Electron affinity and band gap for a set of films that contain aluminium

Using PBEsol in Quantum ESPRESSO, I worked out the electron affinity and band gap for 6 films that contain aluminium, and these calculated values make up the table below.

| crystal | crystal structure | film | electron affinity (eV) | band gap (eV) |
|---|---|---|---|---|
| Al2GaInP4(010) | Cm | 9.8 Å | 4.548 | 0.95 |
| Al5As2P3(11-20) | R3m | 7.9 Å | 4.433 | 1.15 |
| AlGa2As3(11-20) | – | 8 Å, As at the surface | 4.146 | 0.99 |
| AlBN2(11-20) | P3m1 | 4.3 Å | 3.170 | 1.83 |
| Al2O3(100) | C2/m | 5.7 Å | 2.752 | 4.28 |
| Sc2AlGaN4(11-20) | P3m1 | 6.6 Å | 2.328 | 2.24 |

In most cases a larger band gap goes with a smaller electron affinity. Al5As2P3(11-20) goes against this. Its band gap is larger than that of AlGa2As3(11-20) (1.15 eV against 0.99 eV), yet its electron affinity is larger (4.433 eV against 4.146 eV). The band gap is largest for Al2O3(100), at 4.28 eV, and smallest for Al2GaInP4(010), at 0.95 eV.